Below are 6 crystals that contain antimony with their elastic constant C44, bulk modulus and density. All values were calculated with r2SCAN using VASP 6.6.1.

| crystal | structure | C44 (GPa) | bulk modulus (GPa) | density (g/cm³) |
|---|---|---|---|---|
| In3SbAs2 | P3m1 | 23 | 51.4 | 5.555 |
| InBSbN | P3m1 | 32 | 97.0 | 6.237 |
| Al2GaSbAs2 | P3m1 | 35 | 65.0 | 4.375 |
| Sr6BiSbN2 | Fm-3m | 40 | 49.0 | 5.186 |
| Li3Sb | Fm-3m | 50 | 33.8 | 3.389 |
| YNiSb | half-Heusler | 51 | 98.3 | 7.044 |

Among these, YNiSb has the highest density (7.044 g/cm³) and Li3Sb has the lowest density (3.389 g/cm³). There is a general tendency here: the density is mostly higher where the bulk modulus is higher. Compare Al2GaSbAs2 with In3SbAs2. Although the bulk modulus of Al2GaSbAs2 is higher (65.0 GPa against 51.4 GPa), its density is lower, at 4.375 g/cm³ against 5.555 g/cm³.